The following table holds results for 19 bismuth-doped crystals, namely their distance to the site's neighbours and maximum gap near the Fermi level. These were computed with r2SCAN in the unnamed code.

```
crystal     crystal structure                             defect  mean distance to neighbours (Å)  max. gap near the Fermi level (eV)
BeCdGe2As4                I-4         Bi-doped, cell of 40 atoms                            2.818                               0.203
InCdSbTe                  R3m         Bi-doped, cell of 28 atoms                            2.883                               0.326
CdCu2SiTe4              I-42m         Bi-doped, cell of 32 atoms                            2.695                               0.405
MgSnAsP            I2_12_12_1         Bi-doped, cell of 32 atoms                            2.744                               0.417
GeSb2Te4                    –  Bi-doped, sheet, cell of 28 atoms                            3.133                               0.512
Hf3N4                   I-43d         Bi-doped, cell of 28 atoms                            2.449                               0.521
Al2CuAsSe2              I-4m2         Bi-doped, cell of 30 atoms                            2.659                               0.543
TeSe5                      P1         Bi-doped, cell of 30 atoms                            2.723                               0.710
GeSnO4                   Cmmm         Bi-doped, cell of 24 atoms                            2.168                               0.812
BaYAgTe3                 Cmcm         Bi-doped, cell of 36 atoms                            3.057                               0.857
MgCd4Te4S                  Cm         Bi-doped, cell of 50 atoms                            2.837                               1.036
GaN               zinc blende         Bi-doped, cell of 54 atoms                            2.251                               1.108
In2O3                    R-3c         Bi-doped, cell of 40 atoms                            2.334                               1.313
Li2TiF6              P4_2/mnm         Bi-doped, cell of 36 atoms                            2.123                               2.070
Si3SnC4                 P-43m         Bi-doped, cell of 64 atoms                            2.158                               2.078
Mg2ZnCdO4                Pmm2         Bi-doped, cell of 32 atoms                            2.403                               2.099
Mg3Zn2O5               I4/mmm         Bi-doped, cell of 50 atoms                            2.314                               2.168
Si3GeO8                  Immm         Bi-doped, cell of 48 atoms                            2.091                               2.223
YScSi2O7                   C2         Bi-doped, cell of 33 atoms                            2.060                               2.924
```

As a general tendency, the maximum gap near the Fermi level and the distance to the site's neighbours move in opposite directions: crystals whose maximum gap near the Fermi level is larger usually have a smaller distance to the site's neighbours. Bi-doped CdCu2SiTe4 and Bi-doped BaYAgTe3 are one counterexample. The maximum gap near the Fermi level of Bi-doped BaYAgTe3 (0.857 eV) is larger than that of Bi-doped CdCu2SiTe4 (0.405 eV), but the distance to the site's neighbours of Bi-doped BaYAgTe3 (3.057 Å) is larger than that of Bi-doped CdCu2SiTe4 (2.695 Å). Compare Bi-doped GeSb2Te4 and Bi-doped Hf3N4: the maximum gap near the Fermi level is nearly equal (0.512 eV and 0.521 eV), yet the distance to the site's neighbours differs clearly (3.133 Å and 2.449 Å).